# Crystals that contain germanium: volume per atom and density

This report covers 16 crystals that contain germanium. Their volume per atom and density were obtained from rigid-ion Morse calculations carried out with LAMMPS. We list the mean atomic mass as well, but it is fixed by the formula and not computed in these runs. Whether a given crystal can be made is outside what these calculations reveal, and a few of those listed exist only on paper.

```
crystal        structure  volume per atom (Å³)  mean atomic mass (u)  density (g/cm³)
Si3GeO8             Pmm2                  8.62                  23.7             4.57
SiGe3O8               Cc                  9.14                  31.2             5.66
Sc2Ge2O7           Fd-3m                 10.41                  31.6             5.04
MgZnGeSnO6            R3                 10.56                  37.7             5.93
SiGe3Sn4O16         Pmm2                 10.57                  40.7             6.40
Zr2SiGeO8           P2/m                 10.79                  34.3             5.27
Mg2ZrGeO6             R3                 10.88                  30.8             4.71
GeSn3O8             Pmm2                 11.31                  46.4             6.81
Sc2ZnGeO6          P-6m2                 11.51                  32.4             4.67
Sr2ZrGeO6          Fm-3m                 12.65                  43.5             5.71
Ca2SiGeSn2O10         C2                 12.86                  36.1             4.67
Zr2TiGeO8             Cm                 13.39                  35.9             4.45
ZnGeO3              Ibam                 13.94                  37.2             4.43
ZnGeO3              Amm2                 13.98                  37.2             4.42
Ca2GeO4            P-3m1                 14.18                  31.0             3.63
Zr2SiGeO8             P3                 25.39                  34.3             2.24
```

The largest volume per atom belongs to Zr2SiGeO8 (P3) (25.39 Å³), the smallest volume per atom to Si3GeO8 (8.62 Å³). Most crystals with a higher density show a smaller volume per atom, but this holds as a tendency rather than a rule. The tendency does not hold for GeSn3O8 and Si3GeO8. The density of GeSn3O8 is higher, 6.81 g/cm³ compared with 4.57 g/cm³, but its volume per atom, 11.31 Å³, is larger than that of Si3GeO8, 8.62 Å³. GeSn3O8 wins on density because its atoms are heavier on average, at 46.4 u compared with 23.7 u for Si3GeO8. The larger volume per atom of GeSn3O8 does not make up for that difference.